Table of band gaps: crystals that contain sulfur

For this sheet I ran r2SCAN+D4 calculations in VASP on 19 crystals that contain sulfur. The table gives the resulting band gaps. Before these calculations, I relaxed the crystal structures with PBE+D3(BJ). The column of mean atomic mass needs no calculation, since the formula determines it.

| crystal | structure | band gap (eV) | mean atomic mass (u) |
|---|---|---|---|
| Sb4Te3S3 | C2/m | 0.00 | 97 |
| Sb4Se3S3 | C2/m | 0.00 | 82 |
| Bi3Sb3Te6Se2S | Cm | 0.20 | 130 |
| Sb4Te2Se3S | Cm | 0.23 | 101 |
| Ga3In9Te5Se6S | P31m | 0.30 | 99 |
| Ga2Tl2Se3S | P3m1 | 0.33 | 102 |
| Sb4Te3S3 | Cm | 0.37 | 97 |
| Sb4Te4SeS | Pm | 0.41 | 111 |
| Bi2Sb2Te2Se3S | Pm | 0.43 | 119 |
| Bi2TeSeS | Pm | 0.63 | 131 |
| In3TeSeS | Cm | 0.80 | 97 |
| In4Se3S | Cm | 0.80 | 91 |
| In4Se3S | Pmn2_1 | 0.89 | 91 |
| Ga3In9TeSe6S5 | P31m | 0.99 | 84 |
| Ga4Se3S | P3m1 | 1.38 | 68 |
| AlGaIn2Se2S2 | Pm | 1.44 | 69 |
| Al2SeS | R3m | 1.57 | 41 |
| GaS | R3m | 1.81 | 51 |
| SI2O6 | C2/c | 2.15 | 42 |

Split into two groups, the table gives a mean band gap of 0.23 eV for the 7 crystals that contain antimony and 1.09 eV for all others. Crystals with a higher mean atomic mass mostly have a smaller band gap. The tendency does not hold for Bi2TeSeS and Sb4Se3S3: although the mean atomic mass of Bi2TeSeS (131 u) is higher than that of Sb4Se3S3 (82 u), the band gap of Bi2TeSeS (0.63 eV) is larger than that of Sb4Se3S3 (0.00 eV).